Band gaps across a set of crystals of space group I4mm that contain tin

Using LDA calculations run in GPAW, the band gaps were determined for 9 crystals of space group I4mm that contain tin. The results are shown below. Structural relaxation had been carried out with PBEsol before the properties were calculated. Of the quantities in the table, the mean atomic mass is the one that follows from the formula rather than from a calculation.

| crystal | mean atomic mass (u) | band gap (eV) |
|---|---|---|
| In2AuSn2 | 133 | 0.000 |
| SnP | 75 | 0.000 |
| TiNbSn2O6 | 47 | 0.000 |
| NbSnPb2O6 | 72 | 0.000 |
| BaSn2PbO6 | 68 | 0.941 |
| ZrTiSn2O6 | 47 | 1.435 |
| Zr2TiSnPb4O12 | 68 | 2.251 |
| HfSnPb2O6 | 81 | 2.328 |
| TiSnPb2O6 | 68 | 2.414 |

For the 5 crystals that contain lead, the band gap averages 1.587 eV. The remaining entries average 0.359 eV. Neither a rising nor a falling tendency of the mean atomic mass with the band gap can be made out in these data.